**Iron-doped crystals: maximum atomic spin moment and gap between filled and empty levels**

Below are the maximum atomic spin moment and gap between filled and empty levels of 6 iron-doped crystals, each calculated with PBE0 using VASP. I used structures that had already been relaxed with PBE+D3(BJ).

| crystal | crystal structure | defect | max. spin moment of an atom (μB) | gap between filled and empty levels (eV) |
|---|---|---|---|---|
| WMo3Se8 | Pmm2 | Fe-doped, cell of 24 atoms | 3.1 | 1.078 |
| MoS2 | P6_3/mmc | Fe-doped, cell of 24 atoms | 2.9 | 0.947 |
| Al4Se3S | P3m1 | Fe-doped, cell of 32 atoms | 3.2 | 1.451 |
| WS2 | P6_3/mmc | Fe-doped, cell of 24 atoms | 2.9 | 0.975 |
| Mo2Se3S | P3m1 | Fe-doped, cell of 24 atoms | 3.1 | 1.018 |
| WMoSeS3 | P3m1 | Fe-doped, cell of 24 atoms | 3.0 | 0.736 |

I see a tendency for a larger maximum atomic spin moment to go with a larger gap between filled and empty levels. It is not without exceptions. I note an exception in Fe-doped WMoSeS3 and Fe-doped WS2. The maximum atomic spin moment is 3.0 μB for Fe-doped WMoSeS3 and 2.9 μB for Fe-doped WS2, and the gap between filled and empty levels is 0.736 eV and 0.975 eV, so the gap between filled and empty levels of Fe-doped WMoSeS3 is smaller.